# A look at maximum atomic spin moment and maximum gap near the Fermi level in point defects in crystals that contain sulfur

For 10 point defects in crystals that contain sulfur, we calculated the maximum atomic spin moment and maximum gap near the Fermi level. The calculations used PBE0 and were carried out in VASP. The geometries used here were relaxed in advance with r2SCAN.

```
crystal	crystal structure	defect	max. spin moment of an atom (μB)	max. gap near the Fermi level (eV)
SnSeS	C2	Al-doped, cell of 24 atoms	0.171	0.78
NaLi3S2	Fd-3m	O interstitial, cell of 25 atoms	0.362	3.20
TiSn3S8	R-3m	P-doped, cell of 24 atoms	0.339	1.76
ScAl2InS6	R3	Hg-doped, cell of 40 atoms	0.095	2.47
PtS	P4_2/mmc	Fe-doped, cell of 32 atoms	2.057	2.26
Zn3SeS2	Cm	8.33% Sb	0.287	1.44
ZnS	P6_3mc	Zr-doped, cell of 32 atoms	1.183	2.55
CrCuS2	R3m	S-on-Cu antisite, cell of 28 atoms	3.074	1.23
AlIn3S6	R3	Hg-doped, cell of 30 atoms	0.115	1.36
Cd3Se2S	Cm	Cd vacancy (site 4 of 6), cell of 35 atoms	0.298	1.31
```

For this set of crystals, the maximum atomic spin moment does not track the maximum gap near the Fermi level.